We calculated the minimum direct gap and effective electron mass of 13 crystals of three elements with PBE, using GPAW 26.7.0 with local orbitals, and collected the results in the table. Before these calculations, the structures had been relaxed with a different method, PBEsol.

```
crystal                minimum direct gap (eV)  electron mass (mₑ)
ZrCoBi (half-Heusler)                     1.60                 1.6
FeSeS (Pmn2_1)                            1.08                 1.4
AgSbF4 (Cmmm)                             1.54                 0.9
Li4SnO4 (P-1)                             2.65                 0.5
SnSiO4 (P2)                               2.36                 0.5
ZnBeS2 (P-4m2)                            3.32                 0.4
Ga4SeS3 (Pm)                              2.05                 0.4
HfGeO4 (Cmmm)                             1.47                 0.4
SiSnC2 (P3m1)                             2.12                 0.3
Ge2SiN4 (Pm)                              2.98                 0.3
LiCuBr2 (Pmn2_1)                          1.15                 0.3
LiCuI2 (Pmn2_1)                           1.72                 0.2
ZnCdTe2 (P3m1)                            0.84                 0.1
```

The effective electron mass ranges from 0.1 mₑ for ZnCdTe2 up to 1.6 mₑ for ZrCoBi. There is no clear tendency between effective electron mass and minimum direct gap among these crystals.